Crystals of space group P6/mmm: volume per atom, maximum zone-centre phonon frequency without LO shift and bulk modulus

Here we collect calculated volume per atom, maximum zone-centre phonon frequency without LO shift and bulk modulus for 13 crystals of space group P6/mmm. The calculations used PET-OMat-S and were run in UPET. The mean atomic mass is included for reference. It is fixed by the formula, not computed.

```
crystal,volume per atom (Å³),mean atomic mass (u),"max. phonon at Γ, no LO shift (cm⁻¹)",bulk modulus (GPa)
VB2,7.862,24.19,911.83,275
Mg2WB6,9.265,33.03,849.11,193
CeYCo6B4,10.953,52.16,666.07,200
CaMnCo10,13.172,57.03,341.54,132
LaZn3C2,14.073,59.85,293.60,109
LiRu3Si2,15.744,61.05,437.29,155
TaB2,9.215,67.52,775.49,292
CaHfCu10,14.390,71.17,314.27,114
LaFe3Sn2,19.212,90.64,257.76,76
CaHfPd10,17.737,106.90,308.01,134
LaRh5,17.632,108.91,239.46,160
LaAg2,24.914,118.22,140.91,50
LaOs3Pb2,21.371,187.33,188.44,139
```

Of all the crystals listed, TaB2 has the highest bulk modulus, at 292 GPa. The lowest value belongs to LaAg2, at 50 GPa. The maximum zone-centre phonon frequency without LO shift and the bulk modulus tend to go together in this table: a higher maximum zone-centre phonon frequency without LO shift usually comes with a higher bulk modulus. CaMnCo10 and LaRh5 go against this trend. CaMnCo10 has the higher maximum zone-centre phonon frequency without LO shift of the two (341.54 cm⁻¹ against 239.46 cm⁻¹), yet its bulk modulus (132 GPa) is lower than that of LaRh5 (160 GPa).